This data set holds 8 crystals that contain indium with their minimum optical phonon frequency, density and volume per atom, all calculated with GFN1-xTB using tblite 0.8.0.

```
crystal     structure  min. optical phonon at Γ (cm⁻¹)  density (g/cm³)  volume per atom (Å³)
TiIn3N4         Pm-3m                           −284.5            7.745                12.016
Ga2InBAs4          Pm                            −71.5            5.537                21.173
Al2Ga3InP6         Pm                             56.4            3.462                22.536
Ga5InAs3P3         Pm                             39.8            4.611                23.442
In6P5N           C222                             52.3            4.761                24.931
In7BAs8          Pmm2                           −312.4            5.843                25.112
In6As5P            Cm                             10.5            5.444                27.822
In5SbAs4         Imm2                            −30.5            5.645                29.287
```

The highest minimum optical phonon frequency in the table belonged to Al2Ga3InP6 (56.4 cm⁻¹), the lowest to In7BAs8 (−312.4 cm⁻¹). In most pairs of crystals, the one with the higher minimum optical phonon frequency had the lower density. Not every pair followed it. TiIn3N4 had a higher minimum optical phonon frequency than In7BAs8 (−284.5 cm⁻¹ against −312.4 cm⁻¹), but a density of 7.745 g/cm³, which was higher than the 5.843 g/cm³ of In7BAs8. The 4 crystals that contain phosphorus had a mean minimum optical phonon frequency of 39.8 cm⁻¹, the others one of −174.7 cm⁻¹.

A negative frequency in the phonon table stood for an imaginary one, which meant that the structure was not stable in this form.